Listed below are 10 crystals that contain hafnium with their mean nearest-neighbour distance and formation energy, as computed with PBEsol in VASP.

```
crystal         structure  mean nearest-neighbour distance (Å)  formation energy (eV/atom)
Zr2Hf2SiGe3O16      P-4m2                                1.784                     −2.8361
Hf3TiH8            I4/mmm                                1.962                     −0.5882
ZrHfO4             I4_1md                                2.078                     −3.5921
KNaHf4Bi2O12         Pmm2                                2.103                     −2.7734
HfV2WN4              P3m1                                2.112                     −1.1321
HfNbN2              P-3m1                                2.203                     −1.6316
HfSn3S8             I-42m                                2.480                     −0.5507
Zr2HfS6             P-3m1                                2.530                     −1.3681
HfWSi                Ima2                                2.591                     −0.4827
HfAgSi2            P4/nmm                                2.680                     −0.3817
```

The highest and lowest values of the formation energy are those of HfAgSi2 (−0.3817 eV/atom) and ZrHfO4 (−3.5921 eV/atom). In general, the formation energy is higher where the mean nearest-neighbour distance is larger. Contrary to this tendency, the formation energy of HfNbN2 (−1.6316 eV/atom) is lower than that of Hf3TiH8 (−0.5882 eV/atom), even though the mean nearest-neighbour distance of HfNbN2 (2.203 Å) is larger than that of Hf3TiH8 (1.962 Å).